The table below lists the outward shift of the neighbours, maximum shift of a host atom and defect formation energy of 10 arsenic vacancies. All values were calculated with MACE-MPA-0 in MACE.

| crystal | crystal structure | defect | mean outward shift of neighbours (Å) | max. shift of a host atom (Å) | defect formation energy (eV) |
|---|---|---|---|---|---|
| Ga3InSb2As2 | Pm | As vacancy (next to 3 Ga and 1 In), cell of 31 atoms | -0.4 | 1.704 | 1.4 |
| Al4SbAs2P | R3m | As vacancy (site 2 of 2), cell of 31 atoms | -0.5 | 1.645 | 3.0 |
| Al2SbAs | P3m1 | As vacancy (site 2 of 3), cell of 47 atoms | -0.5 | 1.513 | 3.1 |
| In5SbAs3P | Cm | As vacancy (site 2 of 3), cell of 29 atoms | -0.5 | 0.820 | 1.7 |
| Al2In2AsP3 | Cm | As vacancy, +0.5% biaxial strain in the (001) plane, cell of 31 atoms | -0.3 | 0.670 | 2.6 |
| Ga4SbAs3 | P-43m | As vacancy, cell of 31 atoms | -0.5 | 0.615 | 2.2 |
| GaBSbAs | R3m | As vacancy, cell of 27 atoms | 0.4 | 0.549 | 1.7 |
| AlGaAsN | R3m | As vacancy, cell of 27 atoms | -0.3 | 0.458 | 0.1 |
| In7Sb2As5 | Immm | As vacancy (site 1 of 3), cell of 27 atoms | 0.2 | 0.288 | 0.1 |
| ZrAs | P6_3/mmc | As vacancy (site 2 of 2), cell of 31 atoms | 0.1 | 0.063 | 3.6 |

The maximum shift of a host atom ranges from 0.063 Å for the As vacancy in ZrAs to 1.704 Å for the As vacancy in Ga3InSb2As2. Crystals with a larger outward shift of the neighbours mostly have a smaller maximum shift of a host atom, though this is a tendency and not a strict rule. The As vacancy in Ga3InSb2As2 and the As vacancy in In5SbAs3P go against this trend. The As vacancy in Ga3InSb2As2 has the larger outward shift of the neighbours of the two (-0.4 Å against -0.5 Å), yet its maximum shift of a host atom (1.704 Å) is larger than that of the As vacancy in In5SbAs3P (0.820 Å). The As vacancy in GaBSbAs is a further exception. Its outward shift of the neighbours is larger than that of the As vacancy in ZrAs (0.4 Å against 0.1 Å), yet its maximum shift of a host atom is larger than that of the As vacancy in ZrAs (0.549 Å against 0.063 Å). Of the crystals in the table, 7 contain antimony. Their mean maximum shift of a host atom is 1.019 Å, while the others average 0.397 Å. We treat only neutral defects, and the defect energies assume that atoms are exchanged with the pure elements.